**Computed formation energy and density of crystals that contain indium**

The formation energy and density of 11 crystals that contain indium were determined by r2SCAN calculations in VASP and are presented below.

```
crystal        structure  formation energy (eV/atom)  density (g/cm³)
GaInN2              R-3m                      −0.020            7.995
In3Ru           P4_2/mnm                      −0.237            8.195
AlIn7Sb7As            Pm                      −0.249            5.430
Ga2InN3           C222_1                      −0.453            6.450
InPd2           P6_3/mmc                      −0.530           10.839
Sc2AlGa4InAs8         Pm                      −0.564            4.605
InB4N5               R3m                      −0.575            4.958
In4Cu4Se5S3         Imm2                      −0.586            5.372
In5CuSe8           F-43m                      −0.638            5.894
Al3InSbN3             Pm                      −0.640            4.469
Mg2InCuSe4            P1                      −0.968            4.430
```

Among the crystals considered, InPd2 has the highest density (10.839 g/cm³), while Mg2InCuSe4 has the lowest (4.430 g/cm³). With some exceptions, the crystals with a higher formation energy also show a higher density. This tendency is not without exceptions. Although Sc2AlGa4InAs8 has the higher formation energy (−0.564 eV/atom against −0.638 eV/atom for In5CuSe8), its density of 4.605 g/cm³ is lower than that of In5CuSe8, 5.894 g/cm³. Averaged over the 3 crystals that contain aluminium, the density is 4.835 g/cm³. The other crystals average 6.767 g/cm³. These results do not show that every crystal considered can be synthesised. Several of the structures are hypothetical.